**Computed mean nearest-neighbour distance and density of states near the Fermi level for films with (0001) faces that contain zirconium**

We computed the mean nearest-neighbour distance and density of states near the Fermi level of 6 films with (0001) faces that contain zirconium at the PBE level in VASP 6.6.1, and the table gathers the values.

<table>
<tr><th>crystal</th><th>crystal structure</th><th>film</th><th>mean nearest-neighbour distance (Å)</th><th>DOS within 0.2 eV of the Fermi level (states/eV per atom)</th></tr>
<tr><td>ZrTa(0001)</td><td>–</td><td>8 Å, Ta at the surface</td><td>2.82</td><td>1.6</td></tr>
<tr><td>Zr(0001)</td><td>P6/mmm</td><td>5.2 Å</td><td>2.89</td><td>1.6</td></tr>
<tr><td>ZrNb(0001)</td><td>–</td><td>8 Å, Nb at the surface</td><td>2.81</td><td>1.5</td></tr>
<tr><td>ZrFe(0001)</td><td>–</td><td>8 Å, Fe at the surface</td><td>2.58</td><td>1.5</td></tr>
<tr><td>Zr3N2(0001)</td><td>R-3c</td><td>5.2 Å</td><td>2.11</td><td>1.1</td></tr>
<tr><td>ZrNb3Mn2(0001)</td><td>–</td><td>11 Å, Zr at the surface</td><td>2.66</td><td>1.0</td></tr>
</table>

On the whole, the mean nearest-neighbour distance rises with the density of states near the Fermi level. ZrFe(0001) and ZrNb3Mn2(0001) run against this pattern. ZrFe(0001) has the higher density of states near the Fermi level (1.5 states/eV per atom vs. 1.0 states/eV per atom), and still its mean nearest-neighbour distance, 2.58 Å, is smaller than the 2.66 Å found for ZrNb3Mn2(0001). Of all the entries, Zr(0001) reaches the largest mean nearest-neighbour distance (2.89 Å), while Zr3N2(0001) has the smallest mean nearest-neighbour distance (2.11 Å).